**Crystals of space group R3: density, longitudinal speed of sound and elastic constant C33**

Here we turn to 13 crystals of space group R3. Their density, longitudinal speed of sound and elastic constant C33, as calculated with CHGNet 0.3.0 in the chgnet package, are listed in the table that follows.

```
crystal	density (g/cm³)	longitudinal speed of sound (km/s)	C33 (GPa)
Ti3WPb3O12	5.43	2.91	49
La2TiBiO6	6.56	3.87	82
ScFeBi2O6	7.60	4.23	104
Fe3TeO6	5.52	5.12	114
InFe2BiO6	7.17	4.62	116
WSn3Pb3O12	8.22	4.21	136
Ti2MnSnO6	5.11	5.71	138
Li2NbVO6	4.03	5.85	141
ZrTiCoNiO6	5.26	5.68	144
Ti2CdNiO6	5.37	5.91	156
VIr3O6	10.99	4.63	163
TiAl2BiO6	6.35	5.11	184
InNi2PO6	5.95	6.43	254
```

- In most cases, a crystal with a higher elastic constant C33 also has a higher longitudinal speed of sound, though this should be read as a tendency rather than a strict rule.
- The tendency does not hold for VIr3O6 and Ti2MnSnO6. With a higher elastic constant C33 (163 GPa against 138 GPa), VIr3O6 still has a lower longitudinal speed of sound (4.63 km/s against 5.71 km/s).
- Although the elastic constant C33 of WSn3Pb3O12, 136 GPa, is close to that of Ti2MnSnO6, 138 GPa, the longitudinal speed of sound of the two is clearly different: 4.21 km/s against 5.71 km/s.